We calculated the volume per atom and formation energy of 9 crystals of space group P4/mbm. The method was SevenNet-0, and the program was SevenNet. Unlike the other columns, the mean atomic mass follows directly from the formula.

\begin{tabular}{lrrr}
\hline
crystal & volume per atom (Å³) & formation energy (eV/atom) & mean atomic mass (u) \\
\hline
LaB2C2 & 11.60 & -0.52 & 36.9 \\
Hf2Ni2Sn & 16.95 & -0.59 & 118.6 \\
Zr2TaGe2 & 18.62 & -0.68 & 101.7 \\
Ta3B2 & 12.75 & -0.70 & 112.9 \\
Rb2BrF & 32.28 & -2.17 & 67.5 \\
NaNbO3 & 12.46 & -2.44 & 32.8 \\
Sr2HfRuO6 & 13.22 & -2.61 & 55.1 \\
Sr2ZrSnO6 & 14.08 & -2.77 & 48.1 \\
La2ScAlO6 & 12.24 & -3.43 & 44.6 \\
\hline
\end{tabular}

The table shows a trend. When the volume per atom is larger, the mean atomic mass is mostly higher too. Compare Rb2BrF and Hf2Ni2Sn: volume per atom 32.28 Å³ and 16.95 Å³, mean atomic mass 67.5 u and 118.6 u. Here the crystal with the larger volume per atom has the lower mean atomic mass, against the trend. Rb2BrF has the largest volume per atom in the table, 32.28 Å³. LaB2C2 has the smallest, 11.60 Å³.

Keep in mind that these calculations do not show whether every crystal can be made. Some exist only on paper.